The transverse speed of sound, Young's modulus, minimum optical phonon frequency and elastic constant C44 given here for 14 crystals that contain iron are results of MACE-MPA-0 calculations run in MACE.

```
crystal          structure  transverse speed of sound (km/s)  Young's modulus (GPa)  min. optical phonon at Γ (cm⁻¹)  C44 (GPa)
TiFe2C             Heusler                               2.6                 150.05                           −43.52         24
Fe7CoNi5Pd            P4mm                               2.9                 189.18                            43.81        104
Mn2CdFe4Pb            R-3m                               1.7                  73.30                            56.84         27
FeCu3Sb2              P4mm                               1.9                  78.90                            71.92         33
Hf2FeCuO6               R3                               2.4                 120.19                            82.56         31
FeNi2Rh               P3m1                               2.8                 196.67                            89.58         63
CrFeO3                 R32                               3.6                 160.85                            97.62         65
Mn2FeCo2            I4/mmm                               3.2                 227.63                            99.61        128
ScFe2BiO6               R3                               2.9                 143.12                           110.96         51
TaFe2          cubic Laves                               2.2                 166.96                           128.90         72
Ti2MnAl2FeNi2        P-4m2                               3.5                 201.49                           136.53        100
FeMoAsP               P3m1                               3.5                 237.85                           150.13        168
Ti2FeRu             P4/mmm                               3.7                 262.94                           155.36         78
Cr3FeS8                R-3                               4.1                 169.76                           155.98         80
```

The highest elastic constant C44 in the table belongs to FeMoAsP, at 168 GPa, and the lowest to TiFe2C, at 24 GPa. A higher elastic constant C44 mostly goes with a higher Young's modulus in this table. An exception appears when Fe7CoNi5Pd is compared with Ti2FeRu. With an elastic constant C44 of 104 GPa against 78 GPa, Fe7CoNi5Pd has the higher elastic constant C44, while its Young's modulus (189.18 GPa) is lower than that of Ti2FeRu (262.94 GPa).

In the table of phonon frequencies, imaginary modes are listed as negative numbers. Such modes indicate that the structure is unstable in the given form.